This section records the density of states near the Fermi level and Fermi velocity calculated for 12 crystals that contain cobalt. All values came from SCAN calculations carried out in GPAW. These calculations were based on structures that had earlier been relaxed with PBE.

| crystal | structure | DOS within 0.2 eV of the Fermi level (states/eV per atom) | mean Fermi velocity (×10⁵ m/s) |
|---|---|---|---|
| CoNiSi2 | Pmm2 | 0.23 | 5.316 |
| FeCo | CsCl type | 0.34 | 6.657 |
| AlCoCu | half-Heusler | 1.06 | 3.120 |
| TaCo2Ru | P4/mmm | 0.87 | 3.408 |
| Al2CoCu | Heusler | 0.53 | 5.435 |
| CoPdSi | half-Heusler | 0.53 | 5.306 |
| CoAs | NiAs type | 0.62 | 4.821 |
| VFeCoGe | F-43m | 0.27 | 2.592 |
| AlCoCu | P3m1 | 0.46 | 4.367 |
| CoBC | P-6m2 | 0.32 | 3.442 |
| Al3Co | P4/mmm | 0.41 | 6.449 |
| Co2IrRu | P4/mmm | 1.22 | 3.597 |

- No crystal in the table exceeded Co2IrRu in density of states near the Fermi level (1.22 states/eV per atom), and none fell below CoNiSi2 (0.23 states/eV per atom).
- Within this table, the density of states near the Fermi level showed no consistent dependence on the Fermi velocity.
- For TaCo2Ru and CoBC, the Fermi velocity was close (3.408 ×10⁵ m/s and 3.442 ×10⁵ m/s), whereas the density of states near the Fermi level was not: 0.87 states/eV per atom for TaCo2Ru and 0.32 states/eV per atom for CoBC.